For 17 sulfur interstitials, the defect formation energy and gap between filled and empty levels were calculated with PBE+D3(BJ) using VASP 6.6.1, and the results are collected in the table below.

```
crystal,crystal structure,defect,defect formation energy (eV),gap between filled and empty levels (eV)
Al2SeS,R3m,"S interstitial, cell of 29 atoms",-0.99,1.4
Ga8Se5S3,Cm,"S interstitial, cell of 33 atoms",0.25,0.9
ZrTiS4,P-3m1,"S interstitial, +1% biaxial strain in the (0001) plane, cell of 25 atoms",0.90,0.5
Pt2Sn2SeS7,P3m1,"S interstitial, cell of 37 atoms",0.91,0.4
HfSnS4,P-3m1,"S interstitial, cell of 25 atoms",1.19,0.6
TiSnSeS3,P3m1,"S interstitial, cell of 25 atoms",1.45,0.0
Ga4Se3S,P3m1,"S interstitial, −2.4% biaxial strain in the (0001) plane, cell of 33 atoms",1.49,1.0
W2Mo2Se7S,P3m1,"S interstitial, cell of 37 atoms",1.53,0.3
Mo2Se3S,P-3m1,"S interstitial, cell of 37 atoms",1.56,0.1
GaS,R-3m,"S interstitial, cell of 29 atoms",1.72,1.5
W4SeS7,P3m1,"S interstitial, cell of 49 atoms",1.81,0.5
InS,C2/m,"S interstitial, +1% biaxial strain in the (001) plane, cell of 37 atoms",2.02,0.8
SnS2,CdI2 type,"S interstitial, +1.6% biaxial strain in the (0001) plane, cell of 28 atoms",2.06,0.5
WMoS4,P-3m1,"S interstitial, cell of 49 atoms",2.27,0.4
WMoSe2S2,P-6m2,"S interstitial, cell of 25 atoms",2.96,0.4
HfS2,CdI2 type,"S interstitial, −3% biaxial strain in the (0001) plane, cell of 28 atoms",4.53,0.6
WS2,R3m,"S interstitial, cell of 37 atoms",5.56,0.8
```

Of the crystals in the table, the S interstitial in GaS has the largest gap between filled and empty levels (1.5 eV) and the S interstitial in TiSnSeS3 the smallest gap between filled and empty levels (0.0 eV). No clear trend links the defect formation energy to the gap between filled and empty levels in these results.

The defect energies are for neutral defects, with atoms exchanged with the pure elements.